# Crystals that contain aluminium: density of states near the Fermi level, mean nearest-neighbour distance and density

For 8 crystals that contain aluminium, the density of states near the Fermi level, mean nearest-neighbour distance and density were calculated with r2SCAN+D3(BJ) in GPAW 26.7.0, and the results are collected in the table.

```
crystal     structure  DOS within 0.2 eV of the Fermi level (states/eV per atom)  mean nearest-neighbour distance (Å)  density (g/cm³)
ZnAl2GeO6       P-6m2                                                        0.1                                1.846             4.65
AlAs        rock salt                                                        0.3                                2.619             4.71
AlSb        rock salt                                                        0.5                                2.846             5.36
NbAlAs2I2        P2/m                                                        0.5                                2.621             5.45
BaAl4          I4/mmm                                                        0.2                                2.858             3.49
NbAlAs2Br2       P2/m                                                        0.5                                2.594             5.14
TaAlSe4         P-6m2                                                        1.0                                2.577             6.55
NbAlAs2Cl2       P2/m                                                        0.4                                2.523             4.56
```

Among these crystals, the density of states near the Fermi level is highest for TaAlSe4 and lowest for ZnAl2GeO6, at 1.0 states/eV per atom and 0.1 states/eV per atom respectively. There is a tendency for a higher density of states near the Fermi level to go with a higher density. BaAl4 and ZnAl2GeO6 go against this tendency. The density of states near the Fermi level of BaAl4 is higher (0.2 states/eV per atom against 0.1 states/eV per atom), while its density is lower: 3.49 g/cm³ against 4.65 g/cm³.